The table below lists the maximum atomic spin moment and gap between filled and empty levels of 6 point defects in crystals that contain manganese. All values were calculated with PBEsol in VASP 6.6.1.

```
crystal    crystal structure                                                      defect  max. spin moment of an atom (μB)  gap between filled and empty levels (eV)
Mn2SeS                  R-3m                            S interstitial, cell of 29 atoms                              3.94                                       0.3
MnMoB2O6                 R-3                                  Cr-doped, cell of 40 atoms                              4.32                                       0.0
Li2MnO2                P-3m1                                                     8.33% N                              4.42                                       0.0
Mn3Cd2Te5                R3m                                  Sb-doped, cell of 30 atoms                              4.28                                       0.0
MnBiS2Cl                C2/m  Bi-on-Mn antisite (next to 4 Cl and 2 S), cell of 30 atoms                              4.30                                       0.0
V2Mn2O7                 C2/m                                   N-doped, cell of 33 atoms                              4.09                                       0.0
```

The maximum atomic spin moment ranges from 3.94 μB for the S interstitial in Mn2SeS to 4.42 μB for Li2MnO2 with 8.33% N. As a general tendency, the gap between filled and empty levels and the maximum atomic spin moment move in opposite directions: crystals whose gap between filled and empty levels is larger usually have a smaller maximum atomic spin moment.